This memo reports the formation energy, mean nearest-neighbour distance and density of 12 crystals that contain silicon. All values were calculated with PET-OMAD-S using UPET 0.3.1.

| crystal | formation energy (eV/atom) | mean nearest-neighbour distance (Å) | density (g/cm³) |
|---|---|---|---|
| TiPdSi (half-Heusler) | −0.686 | 2.5166 | 6.17 |
| Pd4SiGe3 (R3) | −0.431 | 2.5518 | 9.30 |
| TiTaSiGe (Pmm2) | −0.421 | 2.6084 | 8.78 |
| Ta3Si5 (Pmmm) | −0.316 | 2.5567 | 9.42 |
| Li4Al4SiGe3 (P-43m) | −0.275 | 2.5632 | 3.02 |
| SiGe3Sn2N8 (Pm) | −0.192 | 1.8365 | 5.29 |
| HfSi7C8 (Pm) | −0.154 | 1.8979 | 4.44 |
| SiGe2 (I4_1/amd) | 0.010 | 2.4015 | 4.42 |
| SiGe2 (P3m1) | 0.011 | 2.4053 | 4.42 |
| Si3Ge5 (Cm) | 0.015 | 2.3956 | 4.30 |
| SiGe (Iba2) | 0.125 | 2.3801 | 4.34 |
| Si4SnC (P1) | 0.191 | 2.0299 | 3.75 |

The highest formation energy in the table belongs to Si4SnC (0.191 eV/atom). The lowest belongs to TiPdSi (−0.686 eV/atom). The density tends to decrease as the formation energy increases. Crystals whose formation energy is higher mostly show a lower density. This does not hold for SiGe2 (P3m1) and Li4Al4SiGe3. The formation energy is 0.011 eV/atom for SiGe2 (P3m1) and −0.275 eV/atom for Li4Al4SiGe3, whereas the density is 4.42 g/cm³ for SiGe2 (P3m1) and 3.02 g/cm³ for Li4Al4SiGe3, so that the density of SiGe2 (P3m1) is higher.